Below are 12 crystals with the rock-salt structure with their maximum zone-centre phonon frequency without LO shift, lattice parameter a, Fermi velocity and density. We computed them with PBE, using VASP.

```
crystal,"max. phonon at Γ, no LO shift (cm⁻¹)",a (Å),mean Fermi velocity (×10⁵ m/s),density (g/cm³)
TiB,518.76,4.5312,5.7,4.189
HfB,453.71,4.8354,6.8,11.122
NdO,311.43,5.0346,1.5,8.340
TiAs,260.42,5.1905,4.3,5.832
ZrS,237.22,5.2280,7.7,5.731
NbGe,253.69,5.2604,4.7,7.554
LuSe,180.84,5.6309,8.4,9.447
InSi,198.09,5.6400,12.0,5.291
AlSb,162.57,5.7614,8.8,5.166
SiPb,171.35,5.8631,13.2,7.754
GaBi,104.70,6.0018,12.4,8.563
NdTe,135.51,6.4444,1.0,6.746
```

Sorted by density, the crystals show no clear pattern in maximum zone-centre phonon frequency without LO shift. In density, TiB sits at the bottom with 4.189 g/cm³. HfB sits at the top with 11.122 g/cm³.